## Energy above the bulk and layer spacing of sheets that contain molybdenum from calculation

The table below lists 9 sheets that contain molybdenum together with their energy above the bulk and layer spacing, all of which were calculated with r2SCAN+D3(BJ)-ATM in the unnamed plane-wave code.

```
crystal       form  energy above the bulk (J/m²)  layer spacing (Å)
MoSeS     3 layers                          0.31              6.476
WMoSe4    3 layers                          0.33              6.599
MoTeSe    3 layers                          0.31              7.027
NbMoSe4   2 layers                          0.38              6.417
ReMoS4    2 layers                          0.34              6.191
CdMoTeO6  2 layers                          0.48              9.052
NbReMoS6  3 layers                          0.32              6.233
MoPBr     2 layers                          0.80              6.430
MoS2      4 layers                          0.32              6.229
```

Of all the crystals in the table, CdMoTeO6 has the largest layer spacing, at 9.052 Å, whereas ReMoS4 has the smallest layer spacing, at 6.191 Å. No clear trend emerges when the layer spacing is set against the energy above the bulk for the crystals listed here.